A comparison of films that contain boron by density of states near the Fermi level, surface energy and work function

My calculations with LDA in GPAW gave the density of states near the Fermi level, surface energy and work function of the 9 films that contain boron shown in the table.

| crystal | crystal structure | film | DOS within 0.2 eV of the Fermi level (states/eV per atom) | surface energy (J/m²) | work function (eV) |
|---|---|---|---|---|---|
| CoB(001) | Pnma | 7.7 Å | 0.70 | 3.816 | 5.405 |
| VBC(11-20) | P-6m2 | 6.9 Å | 0.62 | 2.219 | 5.223 |
| AlRe2B2(110) | Cmmm | 5.8 Å | 0.78 | 3.245 | 5.090 |
| Re2B(101) | I4/mcm | 8.7 Å | 0.65 | 3.742 | 4.930 |
| LuNi2B2C(100) | I4/mmm | 3.4 Å | 0.50 | 2.629 | 4.844 |
| MgTiB4(11-20) | P6/mmm | 7.5 Å | 0.35 | 3.713 | 4.685 |
| MnFe3B2(110) | Fmm2 | 3.5 Å | 1.03 | 3.603 | 4.669 |
| MgB2(11-20) | P6/mmm | 6.1 Å | 0.29 | 2.691 | 4.585 |
| TiB(001) | Pnma | 9.0 Å | 0.74 | 3.544 | 3.902 |

Of all the crystals in the table, CoB(001) has the largest work function (5.405 eV) and TiB(001) the smallest (3.902 eV). I could not find any clear relation between the work function and the surface energy in this table.